### Computed minimum optical phonon frequency and density of selected crystals that contain oxygen

The table below lists the minimum optical phonon frequency and density of 13 crystals that contain oxygen, calculated with WC in SIESTA 5.4.2. The column for mean atomic mass needs no calculation, since it follows from the chemical formula.

```
crystal           structure  mean atomic mass (u)  min. optical phonon at Γ (cm⁻¹)  density (g/cm³)
Li2O           antifluorite                  9.96                            426.1            1.984
LiNbO3                  R-3                 29.57                            172.0            4.413
LiNbO3                  R3c                 29.57                            147.9            4.622
Ba2CaB2O6              R-3m                 39.30                             46.7            4.829
TaNbAl2O8                Cm                 37.98                            106.8            5.318
SrZrO3     cubic perovskite                 45.37                            -57.7            5.327
Al2InCuO4             P-6m2                 37.04                             54.1            5.624
YTaO4                  Cmmm                 55.64                           -112.5            7.039
SrHfO3     cubic perovskite                 62.82                             18.3            7.566
PbZrO3                 P4mm                 69.28                            -40.3            7.978
HfSnO4                 Cmmm                 60.20                            100.1            7.986
SnPbO3                 P4mm                 74.78                            -34.6            8.805
SnPb3O                Pm-3m                151.26                             34.4            9.872
```

- The minimum optical phonon frequency and the mean atomic mass tend to move in opposite directions: a higher minimum optical phonon frequency usually comes with a lower mean atomic mass.
- Not every pair follows the pattern. For SnPb3O and YTaO4, the minimum optical phonon frequencies are 34.4 cm⁻¹ and -112.5 cm⁻¹, so SnPb3O has the higher minimum optical phonon frequency, yet the mean atomic masses are 151.26 u and 55.64 u, and the mean atomic mass of SnPb3O is the higher one.
- A further case of this kind is SrHfO3 compared with SrZrO3. Although SrHfO3 has the higher minimum optical phonon frequency of the two, at 18.3 cm⁻¹ against -57.7 cm⁻¹, its mean atomic mass is higher, at 62.82 u against 45.37 u.

When reading the phonon table, a negative frequency should be taken as an imaginary one. Its presence means that this form of the structure is not stable.